Point defects in crystals that contain indium: maximum atomic spin moment and maximum gap near the Fermi level

This report covers 12 point defects in crystals that contain indium. Their maximum atomic spin moment and maximum gap near the Fermi level were obtained from r2SCAN calculations carried out with VASP. We did not relax the structures with the same method. They had been relaxed with PBEsol before these calculations.

| crystal | crystal structure | defect | max. spin moment of an atom (μB) | max. gap near the Fermi level (eV) |
|---|---|---|---|---|
| Ga3InN4 | P3m1 | Fe-doped, cell of 32 atoms | 3.9 | 0.8 |
| GaInO3 | R3c | 25% Mo | 2.4 | 2.5 |
| NaInSe2 | R-3m | 25% Ti | 0.8 | 0.9 |
| TaInO4 | P2/c | In vacancy, cell of 23 atoms | 0.6 | 3.2 |
| AlGa2InO6 | R3 | In vacancy, cell of 39 atoms | 0.5 | 2.9 |
| AlInO3 | R32 | In vacancy, cell of 39 atoms | 0.5 | 2.7 |
| ScIn2Cu3O6 | C2/m | H interstitial, cell of 37 atoms | 0.2 | 0.6 |
| ScGa2InO6 | R3 | Pb-doped, cell of 40 atoms | 0.2 | 1.7 |
| AlGaIn2O6 | P-6m2 | Zn-doped, cell of 40 atoms | 0.2 | 2.4 |
| ScInN2 | R-3m | Pb-doped, cell of 28 atoms | 0.2 | 0.9 |
| Sc3InO6 | R3 | Hg-doped, cell of 40 atoms | 0.1 | 3.6 |
| YInN2 | R-3m | N vacancy, cell of 27 atoms | 0.1 | 1.2 |

Sorted from the largest maximum gap near the Fermi level to the smallest maximum gap near the Fermi level, the list starts with Hg-doped Sc3InO6 at 3.6 eV and ends with the H interstitial in ScIn2Cu3O6 at 0.6 eV. We looked for a trend between the maximum gap near the Fermi level and the maximum atomic spin moment here and found none worth stating. For the 8 crystals that contain oxygen, the maximum gap near the Fermi level averages 2.5 eV, compared with 0.9 eV for all the others.